We ran r2SCAN+D4 calculations in the unnamed code on 6 crystals that contain aluminium, and the table shows the resulting refractive index and band gap. The crystal structures used here had been relaxed beforehand with r2SCAN. The mean atomic mass is not a result of the calculations but follows directly from the chemical formula.

```
crystal,long-wavelength refractive index,mean atomic mass (u),band gap (eV)
AlPO4 (I-4),1.45,20.3,6.50
Al2O3 (C2/m),1.73,20.4,5.58
AlAgO2 (R-3m),2.31,41.7,1.87
AlGaCu2S4 (I-4),2.58,44.0,1.71
AlGaAg2S4 (I-4),2.39,55.1,2.04
AlGaCdSe4 (I-4),2.44,75.0,2.39
```

Of all the crystals in the table, AlGaCu2S4 has the highest refractive index at 2.58, while AlPO4 has the lowest at 1.45. There is a general tendency for the mean atomic mass to be higher in crystals whose refractive index is higher, with some exceptions.

One exception to this is AlGaCu2S4, which has a higher refractive index than AlGaAg2S4 (2.58 against 2.39), yet its mean atomic mass of 44.0 u is lower than the 55.1 u of AlGaAg2S4. Taken as a group, the 3 crystals that contain oxygen have a mean refractive index of 1.83, the others one of 2.47.